Here the calculated ionisation energy, band gap and electron affinity are shown for 8 films with (110) faces. The values come from PBE calculations carried out in CP2K 2026.2. Before these calculations, the structures had been relaxed with a different method, PBEsol.

| crystal | crystal structure | film | ionisation energy (eV) | band gap (eV) | electron affinity (eV) |
|---|---|---|---|---|---|
| MgO(110) | – | 10 Å, Mg at the surface | 4.76 | 2.032 | 2.73 |
| Sc3InN4(110) | P4/mmm | 11.3 Å | 3.93 | 0.883 | 3.05 |
| ZnS(110) | zinc blende | 11.4 Å | 6.04 | 2.429 | 3.61 |
| ScTaO4(110) | I4_1md | 4.8 Å | 7.98 | 4.357 | 3.62 |
| GaP(110) | zinc blende | 3.9 Å | 5.69 | 1.856 | 3.83 |
| ZrSiO4(110) | F-43m | 8.8 Å | 5.81 | 1.013 | 4.80 |
| HfTiO4(110) | I4_1md | 7.1 Å | 7.63 | 2.587 | 5.04 |
| BP(110) | zinc blende | 11.2 Å | 5.52 | 0.266 | 5.26 |

The largest band gap in the table belongs to ScTaO4(110) (4.357 eV), and the smallest to BP(110) (0.266 eV). Across most of the table, the crystals with a larger band gap are also the ones with a higher ionisation energy. This does not hold for MgO(110) and ZrSiO4(110). Although MgO(110) has the larger band gap of the two (2.032 eV against 1.013 eV), its ionisation energy is lower, at 4.76 eV against 5.81 eV. Taken together, the 4 crystals in the table that contain oxygen have a mean band gap of 2.497 eV. For the other crystals, the mean is 1.359 eV.